Cadmium-doped crystals: change in volume per atom and distance to the site's neighbours

For 10 cadmium-doped crystals we give the change in volume per atom and distance to the site's neighbours. All values were computed with SevenNet-0 using SevenNet.

| crystal | crystal structure | defect | change in volume (%) | mean distance to neighbours (Å) |
|---|---|---|---|---|
| InAs | zinc blende | Cd-doped, cell of 32 atoms | -0.210 | 2.673 |
| YSc5N6 | P-3m1 | Cd-doped, cell of 36 atoms | 0.609 | 2.394 |
| Al2Os | I4/mmm | Cd-doped, −1.6% biaxial strain in the (001) plane, cell of 48 atoms | 0.827 | 2.885 |
| AlAs | zinc blende | Cd-doped, cell of 54 atoms | 0.916 | 2.616 |
| Mg2ZnSe2S | Cmc2_1 | Cd-doped, cell of 48 atoms | 1.013 | 2.608 |
| InGaZnO4 | R3m | Cd-doped, cell of 49 atoms | 1.303 | 2.199 |
| AlGa2As3 | P6_3mc | Cd-doped, cell of 36 atoms | 1.315 | 2.625 |
| KAlTeSe | Fmmm | Cd-doped, cell of 32 atoms | 1.340 | 2.777 |
| Cr2AlC | P6_3/mmc | Cd-doped, cell of 32 atoms | 1.704 | 2.829 |
| Sc3AlN4 | R-3m | Cd-doped, cell of 32 atoms | 3.249 | 2.296 |

In this table the distance to the site's neighbours and the change in volume per atom show no clear relation. The 6 crystals that contain aluminium have a mean distance to the site's neighbours of 2.671 Å. The others average 2.469 Å. Of all the entries, Cd-doped Al2Os has the largest distance to the site's neighbours, at 2.885 Å. The smallest is that of Cd-doped InGaZnO4, at 2.199 Å.